The table lists the bulk modulus, elastic constant C13 and mean nearest-neighbour distance of 6 crystals that contain yttrium. All values were calculated with PET-OMat-S in UPET 0.3.1.

```
crystal	structure	bulk modulus (GPa)	C13 (GPa)	mean nearest-neighbour distance (Å)
CeYCo6B4	P6/mmm	200.04	153.18	2.23
Y2ScGaN4	P-42m	121.99	101.20	2.11
YInN2	R-3m	151.91	82.04	2.40
Y2ScInN4	R3m	161.90	81.47	2.36
YClO	P4/nmm	71.65	57.61	2.53
YCd4PO4	P4/mmm	85.93	48.06	2.35
```

- Where the bulk modulus is higher, the elastic constant C13 is mostly higher too.
- Not every crystal fits. Y2ScInN4 has the higher bulk modulus (161.90 GPa, against 121.99 GPa for Y2ScGaN4) but the lower elastic constant C13 (81.47 GPa, against 101.20 GPa).
- The elastic constant C13 is highest for CeYCo6B4, at 153.18 GPa, and lowest for YCd4PO4, at 48.06 GPa.